For 10 crystals that contain barium, the table gives the band gap and effective electron mass as calculated with WC. The calculations were run in FLEUR MaX-R8.1. The relaxation of the structures was done separately, with PBE, before these calculations. The mean atomic mass in the table is not a result of the calculations. It follows directly from the formula.

\begin{tabular}{lrrr}
\hline
crystal & band gap (eV) & mean atomic mass (u) & electron mass (mₑ) \\
\hline
BaCd2AsP (P4mm) & 0.3 & 93.6 & 0.207 \\
BaPbO2 (P4/mmm) & 0.7 & 94.1 & 0.187 \\
BaMg2AsP (P4mm) & 1.1 & 58.4 & 0.358 \\
Ba2TeO (P3m1) & 1.3 & 104.6 & 0.343 \\
BaCa2AsP (P4mm) & 1.6 & 64.7 & 0.300 \\
BaTiO3 (cubic perovskite) & 1.7 & 46.6 & 0.595 \\
BaNbSbO6 (P312) & 2.4 & 49.8 & 0.634 \\
BaSrO2 (R-3m) & 2.6 & 64.2 & 0.526 \\
BaZrO3 (I4/mcm) & 3.1 & 55.3 & 0.502 \\
BaSrF4 (R-3m) & 6.5 & 50.2 & 0.498 \\
\hline
\end{tabular}

Crystals with a larger band gap mostly have a larger effective electron mass as well. BaSrF4 and BaTiO3 go against this. The band gap of BaSrF4 is larger (6.5 eV against 1.7 eV), but its effective electron mass is smaller than that of BaTiO3 (0.498 mₑ against 0.595 mₑ). The smallest band gap belongs to BaCd2AsP, at 0.3 eV. The largest belongs to BaSrF4, at 6.5 eV. On average, the band gap is 1.0 eV for the 3 crystals that contain phosphorus and 2.6 eV for the remaining ones. One limitation is that calculations of this kind can't tell whether all these crystals can be made. Some of them have only been described on paper.